VASP calculations at the PBE level gave the formation energy and net spin moment per atom outside the frozen 4f shells of the 7 crystals that contain silicon listed here.

| crystal | structure | formation energy (eV/atom) | net moment per atom, without frozen 4f (μB) |
|---|---|---|---|
| TmMnSi | Pnma | -0.56 | 0.00 |
| HoNi2SiGe | P4/nmm | -0.77 | 0.00 |
| Tm3Co2Si3 | Cmcm | -0.77 | 0.00 |
| Pr3Co4Si4 | Immm | -0.47 | 0.09 |
| Tb3Sc2Mn9Si7 | Pm | -0.44 | 0.29 |
| DyFe6Ni4Si2 | Immm | -0.29 | 1.15 |
| HoFe10Si2 | Immm | -0.25 | 1.55 |

Crystals with a higher formation energy mostly have a larger net spin moment per atom outside the frozen 4f shells.